The table holds 15 elemental crystals. It lists their volume per atom and density. The unnamed code was used to compute these with RPBE.

| crystal | volume per atom (Å³) | density (g/cm³) |
|---|---|---|
| Ni (bcc) | 11.25 | 8.7 |
| Cr (P6_3/mmc) | 12.17 | 7.1 |
| Ca (P6/mmm) | 44.98 | 1.5 |
| Bi (Pm-3m) | 36.23 | 9.6 |
| Na (hcp) | 39.55 | 1.0 |
| Sn (I4/mmm) | 28.89 | 6.8 |
| Os (hcp) | 14.43 | 21.9 |
| Ga (hcp) | 19.83 | 5.8 |
| P (diamond) | 21.27 | 2.4 |
| Fe (Fmmm) | 11.69 | 7.9 |
| K (P6/mmm) | 81.28 | 0.8 |
| Co (Pm-3m) | 12.26 | 8.0 |
| Sr (Pm-3n) | 58.91 | 2.5 |
| Pt (Cmcm) | 17.02 | 19.0 |
| Si (Ia-3) | 18.77 | 2.5 |

The volume per atom ranges from 11.25 Å³ to 81.28 Å³. The low end is Ni. The high end is K. The volume per atom mostly falls as the density grows. A few crystals may break this pattern. Bi and Cr go against this tendency. Bi has the higher density, 9.6 g/cm³ against 7.1 g/cm³. Yet its volume per atom is larger, 36.23 Å³ against 12.17 Å³. The mean atomic mass of Bi is 209 u. For Cr it is 52 u. Density equals mean atomic mass divided by volume per atom. The heavier atoms outweigh the larger volume per atom of Bi. This is why Bi is denser than Cr.